Calculated minimum direct gap and ionisation energy for films with (001) faces

Below are calculated minimum direct gap and ionisation energy for 14 films with (001) faces. Method: HSE06@PBE, program: GPAW. Before these calculations, the structures had been relaxed with PBE.

```
crystal         crystal structure                    film  minimum direct gap (eV)  ionisation energy (eV)
ZnS2(001)                    Pa-3                  12.0 Å                      3.0                   5.816
BaSiN2(001)                  Cmce                   3.8 Å                      2.3                   3.571
NbInO4(001)                  P2/c                   5.2 Å                      4.5                   8.209
PbSe(001)               rock salt                  15.5 Å                      1.2                   4.804
ZrGeO4(001)                     –  11 Å, O at the surface                      5.6                   8.822
SiGe4(001)                   C2/m         5.5 Å, H-capped                      2.8                   5.577
ZrHfO4(001)                P2_1/c                   5.4 Å                      5.2                   7.914
BaS(001)                rock salt                  16.1 Å                      3.0                   4.911
Si(001)                      Cmcm         6.4 Å, H-capped                      1.4                   4.893
WPbO4(001)                 I4_1/a                   9.2 Å                      4.8                   8.148
ZnO(001)                rock salt                  10.8 Å                      3.4                   6.595
CaO(001)                rock salt                  14.5 Å                      4.3                   5.336
Hf2Ge3O10(001)                  –  7 Å, Hf at the surface                      3.0                   5.136
HfO2(001)                    Pbca                  15.3 Å                      5.5                   8.418
```

Of all the crystals here, PbSe(001) has the smallest minimum direct gap, 1.2 eV, and ZrGeO4(001) the largest, 5.6 eV. There is a rough trend. A higher ionisation energy usually comes with a larger minimum direct gap. ZnS2(001) and CaO(001) go against this. ZnS2(001) has the higher ionisation energy of the two (5.816 eV against 5.336 eV), yet its minimum direct gap is smaller: 3.0 eV against 4.3 eV. The 8 crystals that contain oxygen have a mean minimum direct gap of 4.5 eV, the others one of 2.3 eV.